Copper interstitials: calculated maximum shift of a host atom, maximum atomic spin moment and gap between filled and empty levels

The values of maximum shift of a host atom, maximum atomic spin moment and gap between filled and empty levels below were calculated, not measured. They cover 9 copper interstitials and were obtained with PBEsol in VASP.

```
crystal  crystal structure                                                                     defect  max. shift of a host atom (Å)  max. spin moment of an atom (μB)  gap between filled and empty levels (eV)
LiNbF6                 R-3  Cu interstitial, −2% biaxial strain in the (0001) plane, cell of 33 atoms                          0.344                             0.214                                      0.02
Si2N2O              Cmc2_1                                          Cu interstitial, cell of 31 atoms                          0.168                             0.267                                      0.00
Li3VO4              Pmn2_1                                          Cu interstitial, cell of 33 atoms                          1.806                             0.337                                      0.00
CeO2              fluorite                                          Cu interstitial, cell of 25 atoms                          0.064                             0.160                                      0.00
NiPtF6                 R-3                                          Cu interstitial, cell of 33 atoms                          0.147                             1.565                                      0.00
SiO2                C222_1                                          Cu interstitial, cell of 37 atoms                          0.958                             0.288                                      0.42
HfO2                P2_1/c                                          Cu interstitial, cell of 25 atoms                          0.314                             0.183                                      0.02
K2NiO2              I4/mmm   Cu interstitial, −1% biaxial strain in the (001) plane, cell of 26 atoms                          0.614                             1.193                                      0.05
ZnSiN2                P3m1                                          Cu interstitial, cell of 37 atoms                          2.004                             0.229                                      0.15
```

The Cu interstitial in NiPtF6 has the largest maximum atomic spin moment in the table, at 1.565 μB. The Cu interstitial in CeO2 has the smallest, at 0.160 μB. The maximum shift of a host atom and the maximum atomic spin moment show no clear relation in this table.